# Screening results: mean nearest-neighbour distance and formation energy for crystals of space group P6_3/mmc

Using VASP 6.6.1 with PBE, we computed the mean nearest-neighbour distance and formation energy for a set of 10 crystals of space group P6_3/mmc, listed in the table that follows.

```
crystal  mean nearest-neighbour distance (Å)  formation energy (eV/atom)
NaCl                                   2.758                       -1.80
ScSb                                   2.901                       -0.73
CdSe                                   2.684                       -0.52
LaMoGe3                                2.706                       -0.48
La3Al                                  3.308                       -0.21
LiHgSn                                 3.006                       -0.16
Ni3Sb                                  2.598                       -0.14
GaCu3                                  2.608                       -0.10
MgCu2Sn                                2.568                       -0.07
InN                                    2.374                        0.56
```

The highest formation energy belongs to InN and the lowest formation energy to NaCl, with 0.56 eV/atom and -1.80 eV/atom respectively. Sorting the table by formation energy shows that the mean nearest-neighbour distance mostly goes the other way, so a higher formation energy tends to go with a smaller mean nearest-neighbour distance. Compare La3Al with NaCl: the formation energy is higher for La3Al (-0.21 eV/atom against -1.80 eV/atom), while the mean nearest-neighbour distance is larger (3.308 Å against 2.758 Å).